Drude plasma energy and Fermi velocity across crystals of the CsCl type

The table below covers 7 crystals of the CsCl type. The Drude plasma energy and Fermi velocity in it were calculated with PBEsol, using FLEUR MaX-R8.1. One thing to keep in mind: the structures were relaxed beforehand with a different method, PBE. You get the mean atomic mass straight from the formula, so it isn't a calculated result.

```
crystal  mean atomic mass (u)  Drude plasma energy (eV)  mean Fermi velocity (×10⁵ m/s)
NbMo                     94.4                       8.3                           8.397
WMo                     139.9                       7.4                           6.243
ScAl                     36.0                       3.5                           4.553
GaCo                     64.3                       4.1                           2.487
AlRh                     64.9                       4.9                           5.386
NbW                     138.4                       8.1                           7.919
AlRu                     64.0                       7.7                           5.424
```

If you sort by Fermi velocity, you'll see that the Drude plasma energy mostly goes up along with it, so a higher Fermi velocity tends to come with a higher Drude plasma energy. Against the trend, WMo has a higher Fermi velocity than AlRu, 6.243 ×10⁵ m/s against 5.424 ×10⁵ m/s, and a Drude plasma energy that is lower, 7.4 eV against 7.7 eV.